## Calculated band gaps for crystals that contain antimony

Here are band gaps for 6 crystals that contain antimony. None of these are measured. They were calculated with HSE06@PBE in GPAW 26.7.0. The crystal structures were relaxed beforehand with PBE+D3(BJ). The mean atomic mass is not a calculated result. It follows from the formula.

| crystal | band gap (eV) | mean atomic mass (u) |
|---|---|---|
| In2Sb2Te3Se3 (Cm) | 0.476 | 109.3 |
| TaSbCl8 (P2) | 3.067 | 58.6 |
| Ca4SbI5 (I4/mmm) | 2.650 | 91.7 |
| InSbSe3 (R3m) | 0.472 | 94.7 |
| TlSbO2 (P4mm) | 1.721 | 89.5 |
| Sb4Se3S3 (Pmc2_1) | 1.329 | 82.0 |

The largest band gap in the table belongs to TaSbCl8. The smallest belongs to InSbSe3. There is a tendency here. A higher mean atomic mass mostly means a smaller band gap.

The tendency does not hold for Ca4SbI5 and Sb4Se3S3. The mean atomic mass is 91.7 u for Ca4SbI5 and 82.0 u for Sb4Se3S3. The band gap is 2.650 eV for Ca4SbI5 and 1.329 eV for Sb4Se3S3, so larger for Ca4SbI5. 3 crystals here contain selenium. Their mean band gap is 0.759 eV. For the others, it is 2.479 eV.